Computed maximum gap near the Fermi level and maximum atomic spin moment for point defects in crystals that contain hydrogen

Calculated values of maximum gap near the Fermi level and maximum atomic spin moment for 8 point defects in crystals that contain hydrogen are given below. All runs used PBE in VASP. Geometry: relaxed with PBEsol prior to the calculations recorded here.

```
crystal   crystal structure                                      defect  max. gap near the Fermi level (eV)  max. spin moment of an atom (μB)
MgH2                   Imma   H vacancy (2-fold site), cell of 71 atoms                                1.22                             0.053
RbH               rock salt                 H vacancy, cell of 31 atoms                                2.10                             0.016
MgAl2H8                   –           Cd-doped, sheet, cell of 44 atoms                                2.68                             0.303
Cs2PtH6               Fm-3m                  Sb-doped, cell of 36 atoms                                2.52                             0.158
BaHCl                P4/nmm            H interstitial, cell of 25 atoms                                2.57                             0.088
Ca2HN                 P-3m1                 H vacancy, cell of 35 atoms                                0.35                             0.038
Mg3H2Cl4             I4/mmm  Mg vacancy (4-fold site), cell of 35 atoms                                3.92                             0.105
NaLi2H3               P-3m1                  Ca-doped, cell of 54 atoms                                3.46                             0.207
```

- The Mg vacancy in Mg3H2Cl4 came out with the largest maximum gap near the Fermi level (3.92 eV), while the H vacancy in Ca2HN had the smallest maximum gap near the Fermi level (0.35 eV).
- The table showed a tendency for the maximum atomic spin moment to be larger in crystals whose maximum gap near the Fermi level was larger.
- The Mg vacancy in Mg3H2Cl4 and Cd-doped MgAl2H8 were one exception. Although the Mg vacancy in Mg3H2Cl4 had the larger maximum gap near the Fermi level (3.92 eV, against 2.68 eV for Cd-doped MgAl2H8), its maximum atomic spin moment of 0.105 μB was smaller than the 0.303 μB of Cd-doped MgAl2H8.